For 13 point defects in crystals that contain germanium, I calculated the defect formation energy and gap between filled and empty levels with PBE in VASP, and the results are in the table below.

| crystal | crystal structure | defect | defect formation energy (eV) | gap between filled and empty levels (eV) |
|---|---|---|---|---|
| Hf5GeN8 | I-4 | Hf vacancy (site 1 of 2), cell of 27 atoms | 11.1 | 0.03 |
| Si4GeSnN8 | Pm | Sn-on-Si antisite (site 3 of 4), cell of 28 atoms | 4.0 | 2.52 |
| SiGeS4 | I-4 | Si vacancy, cell of 29 atoms | 3.5 | 1.99 |
| Si11Ge | P-4m2 | Si vacancy (site 3 of 6), cell of 47 atoms | 3.4 | 0.00 |
| Si3Ge3N8 | R-3m | N vacancy (next to 3 Ge and 1 Si), cell of 27 atoms | 3.3 | 0.00 |
| SiGe3 | R-3m | Ge interstitial, cell of 33 atoms | 3.0 | 0.00 |
| Si2GeSnO8 | C2 | O interstitial, cell of 25 atoms | 1.7 | 2.49 |
| ZrHfGe2O8 | I-4 | Li interstitial, cell of 25 atoms | 1.3 | 0.00 |
| ZnGeP2 | I-42d | P-on-Ge antisite, cell of 32 atoms | 1.3 | 0.00 |
| Ge4SnTe4S | Cm | Ge vacancy (next to 3 Te), cell of 29 atoms | 0.4 | 0.00 |
| Ge3SnTe2Se2 | Pm | Te-on-Se antisite (3-fold site), cell of 32 atoms | 0.4 | 0.29 |
| Si11Ge5 | Pm | Si-on-Ge antisite (site 2 of 5), cell of 32 atoms | -0.1 | 0.28 |
| Si3Ge4Sn | P-4m2 | Ge-on-Sn antisite, cell of 32 atoms | -0.2 | 0.22 |

For these crystals, the gap between filled and empty levels does not follow the defect formation energy in any obvious way. Taking the 8 crystals that contain silicon, the mean gap between filled and empty levels is 0.94 eV, against 0.06 eV for the rest. All defects here are neutral. Their energies refer to atoms exchanged with the pure elements.